### Lattice parameter c, formation energy, volume per atom and band gap of crystals of space group Cm that contain nitrogen

For 12 crystals of space group Cm that contain nitrogen, the table gives lattice parameter c, formation energy, volume per atom and band gap as calculated with HSE06 in the unnamed code.

| crystal | c (Å) | formation energy (eV/atom) | volume per atom (Å³) | band gap (eV) |
|---|---|---|---|---|
| TiW2CN2 | 5.690 | -0.80 | 9.888 | 0.00 |
| NbW2CN2 | 5.775 | -0.56 | 10.302 | 0.00 |
| TaW2CN2 | 5.776 | -0.55 | 10.318 | 0.00 |
| Ga2AsN | 5.841 | -0.30 | 16.230 | 1.28 |
| Cu2AgC3S3N3 | 5.997 | 0.14 | 19.630 | 3.31 |
| CuAg2C3S3N3 | 6.115 | 0.17 | 21.532 | 3.26 |
| Ga3BP3N | 6.182 | -0.23 | 15.789 | 0.29 |
| Ag3TeC3S2N3 | 6.417 | 0.25 | 25.668 | 3.17 |
| Ga3BAs3N | 6.418 | -0.11 | 17.561 | 0.00 |
| Ag3Te2C3SN3 | 6.545 | 0.29 | 27.862 | 2.96 |
| Ga3BSb3N | 7.043 | 0.15 | 21.737 | 0.00 |
| Al5Ga3As4N4 | 7.499 | -0.25 | 16.652 | 0.00 |

At 27.862 Å³, the volume per atom of Ag3Te2C3SN3 is the largest in the table. At 9.888 Å³, that of TiW2CN2 is the smallest. In most cases, the crystals with the higher formation energy also have the larger volume per atom. One exception is CuAg2C3S3N3. Its formation energy is higher than that of Ga3BSb3N, 0.17 eV/atom against 0.15 eV/atom, but its volume per atom is smaller, 21.532 Å³ against 21.737 Å³.